I calculated the work function and density of states near the Fermi level of 6 films that contain aluminium with MS2, using GPAW 26.7.0, and the table lists the results. The structures used here had been relaxed beforehand with PBE, not with the method of the calculations themselves.

| crystal | crystal structure | film | work function (eV) | DOS within 0.2 eV of the Fermi level (states/eV per atom) |
|---|---|---|---|---|
| AlPt(110) | P2_13 | 10.4 Å | 4.68 | 0.36 |
| ZrAl3(100) | I4/mmm | 6.0 Å | 4.31 | 0.67 |
| Al4CuPt(100) | I422 | 12.3 Å | 4.36 | 0.43 |
| Al2Pd(111) | antifluorite | 17.2 Å | 4.15 | 0.38 |
| NaAlGe(100) | P4/nmm | 10.5 Å | 3.53 | 0.17 |
| ZrAl2(10-10) | P6_3/mmc | 13.7 Å | 3.82 | 0.45 |

Sorting the crystals by work function brings no clear order into their density of states near the Fermi level. No crystal here exceeds the work function of AlPt(110), which is 4.68 eV, and none falls below that of NaAlGe(100), which is 3.53 eV.